Calculated volume per atom, density of states near the Fermi level and formation energy for crystals that contain aluminium

Below are 7 crystals that contain aluminium, each with its volume per atom, density of states near the Fermi level and formation energy as calculated with OFR2 in VASP 6.6.1.

| crystal | structure | volume per atom (Å³) | DOS within 0.2 eV of the Fermi level (states/eV per atom) | formation energy (eV/atom) |
|---|---|---|---|---|
| AlRu7 | Fm-3m | 13.496 | 1.151 | 0.0320 |
| AlRh7 | Fm-3m | 13.510 | 0.960 | -0.2636 |
| AlIr7 | Fm-3m | 14.037 | 0.760 | -0.2266 |
| TiAl3 | Cu3Au type | 15.330 | 0.575 | -0.3932 |
| Hf2Al3Ir | R-3m | 16.368 | 0.576 | -0.7366 |
| Zr3Al3PdIr2 | P-62m | 17.160 | 0.442 | -0.9216 |
| Al4CuW | I4/mmm | 17.441 | 0.146 | -0.1425 |

The density of states near the Fermi level ranges from 0.146 states/eV per atom for Al4CuW up to 1.151 states/eV per atom for AlRu7. Crystals with a larger volume per atom mostly have a lower density of states near the Fermi level. Compare Hf2Al3Ir and TiAl3. The volume per atom of Hf2Al3Ir is larger, 16.368 Å³ against 15.330 Å³, but its density of states near the Fermi level is higher: 0.576 states/eV per atom against 0.575 states/eV per atom.